# A table of lattice parameter c, density and band gap for crystals of space group Pca2_1

This table collects calculated lattice parameter c, density and band gap for 14 crystals of space group Pca2_1, obtained with PBEsol in VASP 6.6.1.

| crystal | c (Å) | density (g/cm³) | band gap (eV) |
|---|---|---|---|
| AlBN2 | 4.4127 | 3.5 | 4.3 |
| GaAlN2 | 5.0935 | 4.7 | 3.0 |
| LiSiNO | 4.7496 | 2.7 | 5.4 |
| MgZnSe2 | 6.6466 | 4.2 | 1.9 |
| IrSbS | 6.0324 | 10.5 | 0.9 |
| ScAlN2 | 4.6132 | 3.5 | 1.3 |
| LiGeNO | 4.9887 | 4.2 | 3.4 |
| WMoC | 5.1815 | 13.2 | 0.0 |
| ZrHfO4 | 5.0478 | 8.3 | 4.0 |
| LiSnNO | 5.3400 | 5.0 | 1.5 |
| HfS2 | 6.0662 | 7.1 | 1.0 |
| CdHgS2 | 6.7630 | 6.2 | 0.3 |
| NaGeNO | 5.0368 | 4.0 | 3.0 |
| InAlN2 | 5.2826 | 5.6 | 1.5 |

The lattice parameter c ranges from 4.4127 Å for AlBN2 to 6.7630 Å for CdHgS2. As a tendency, the band gap decreases as the lattice parameter c increases, so crystals with a larger lattice parameter c mostly show a smaller band gap. MgZnSe2 goes against this tendency: its lattice parameter c is larger than that of WMoC (6.6466 Å against 5.1815 Å), yet its band gap is larger (1.9 eV against 0.0 eV). On average, the lattice parameter c is 6.2872 Å for the 3 crystals that contain sulfur and 5.1266 Å for the rest.